This table contains 20 crystals of space group P3m1 with their Poisson's ratio and shear modulus, calculated with SevenNet-0+D3(BJ) in SevenNet. Whether each crystal can be synthesised is not determined by calculations of this kind, and some of them are hypothetical.

| crystal | Poisson's ratio | shear modulus (GPa) |
|---|---|---|
| CdHgTeS | 0.4442 | 5 |
| Al4Te2SeS | 0.3234 | 13 |
| MgZnCd2S4 | 0.3621 | 18 |
| AlGa2InSbAs3 | 0.3480 | 18 |
| AlGa3In2P6 | 0.3416 | 27 |
| MgHgTe2 | 0.3978 | 9 |
| Ga6In2Se5S3 | 0.2946 | 15 |
| MgZnCd2O4 | 0.3912 | 25 |
| MgZnCd2Se4 | 0.3831 | 13 |
| W4Te3Se5 | 0.3537 | 18 |
| AlGa3In2Sb6 | 0.3595 | 14 |
| AlGaSbAs | 0.3439 | 20 |
| Al3Ga5Se6S2 | 0.2847 | 14 |
| Bi5SbSe6 | 0.3641 | 13 |
| LaNdO3 | 0.3644 | 35 |
| HfPtSnSe6 | 0.3260 | 14 |
| Rb2KNb3O9 | 0.3888 | 27 |
| GaTlSeS | 0.3548 | 12 |
| Ga4TeSeS2 | 0.2662 | 12 |
| GaAlN2 | 0.2806 | 100 |

No clear dependence of shear modulus on Poisson's ratio is apparent in these data. For Al3Ga5Se6S2 and GaAlN2, Poisson's ratio is nearly the same, 0.2847 and 0.2806. Shear modulus, at 14 GPa and 100 GPa, is clearly different.